The following table gives the mean nearest-neighbour distance, band gap and surface energy for 6 films that contain mercury. The values are results of PBE calculations run in GPAW 26.7.0.

```
crystal,crystal structure,film,mean nearest-neighbour distance (Å),band gap (eV),surface energy (J/m²)
ZnHgTeSe(11-20),R3m,4.4 Å,2.53,1.8,0.1
Hg2SeS(11-20),P3m1,4.3 Å,2.51,1.5,0.1
ZnHgSe2(11-20),R3m,4.2 Å,2.46,1.6,0.1
CdHgS2(11-20),R3m,4.2 Å,2.48,1.6,0.2
Li3Hg(110),Fm-3m,6.9 Å,2.76,0.0,0.6
InHg(11-20),R-3m,7.4 Å,3.08,0.0,0.3
```

Ordering the crystals by surface energy shows that the band gap mostly runs the other way. Those with a higher surface energy usually have a smaller band gap. The trend does not hold for all pairs. The surface energy of CdHgS2(11-20) is higher than that of Hg2SeS(11-20) (0.2 J/m² against 0.1 J/m²), but its band gap is larger (1.6 eV against 1.5 eV). Averaged over the 3 crystals that contain selenium, the band gap is 1.6 eV. The average for the other crystals is 0.5 eV.